The table below lists the distance to the site's neighbours and change in volume per atom of 11 point defects in crystals that contain ruthenium. All values were calculated with LDA in the unnamed plane-wave code.

```json
[
  {"crystal": "YRu3B2", "crystal structure": "Cmmm", "defect": "Sr-doped, −1.6% biaxial strain in the (10-10) plane, cell of 36 atoms", "mean distance to neighbours (Å)": 3.1056, "change in volume (%)": 0.55},
  {"crystal": "Ru2PS2Br", "crystal structure": "P2_1", "defect": "Te-doped, cell of 24 atoms", "mean distance to neighbours (Å)": 2.5146, "change in volume (%)": 1.05},
  {"crystal": "RuSi", "crystal structure": "CsCl type", "defect": "Sb-doped, cell of 32 atoms", "mean distance to neighbours (Å)": 2.5884, "change in volume (%)": 2.37},
  {"crystal": "Ru3Mo", "crystal structure": "P6_3/mmc", "defect": "16.7% V", "mean distance to neighbours (Å)": 2.6550, "change in volume (%)": -0.68},
  {"crystal": "Al4RhRu3", "crystal structure": "Im-3m", "defect": "Cu-doped, cell of 32 atoms", "mean distance to neighbours (Å)": 2.5807, "change in volume (%)": -0.19},
  {"crystal": "NiRuSi2", "crystal structure": "P2_1", "defect": "12.5% Ir", "mean distance to neighbours (Å)": 2.6267, "change in volume (%)": 0.19},
  {"crystal": "La7PdRuTe2", "crystal structure": "Cm", "defect": "16.7% Cl", "mean distance to neighbours (Å)": 3.1571, "change in volume (%)": -1.46},
  {"crystal": "Ru3OsB8", "crystal structure": "Amm2", "defect": "Mn-doped, cell of 36 atoms", "mean distance to neighbours (Å)": 2.1150, "change in volume (%)": -1.18},
  {"crystal": "Sr2TiRuO6", "crystal structure": "P4/mmm", "defect": "Ba-doped, cell of 40 atoms", "mean distance to neighbours (Å)": 2.7665, "change in volume (%)": 0.77},
  {"crystal": "IrRu3O8", "crystal structure": "P2/m", "defect": "3.12% N", "mean distance to neighbours (Å)": 1.8857, "change in volume (%)": 0.14},
  {"crystal": "EuRu4P12", "crystal structure": "Im-3", "defect": "Rh-doped, cell of 34 atoms", "mean distance to neighbours (Å)": 2.3433, "change in volume (%)": 0.06}
]
```

The distance to the site's neighbours and the change in volume per atom did not appear to be related in any clear way. The largest change in volume per atom in the table was found for Sb-doped RuSi, at 2.37 %, while the smallest change in volume per atom was that of La7PdRuTe2 with 16.7% Cl, at −1.46 %. Sb-doped RuSi (2.5884 Å) and Cu-doped Al4RhRu3 (2.5807 Å) were nearly matched in distance to the site's neighbours, but not in change in volume per atom, where Sb-doped RuSi had 2.37 % and Cu-doped Al4RhRu3 had −0.19 %.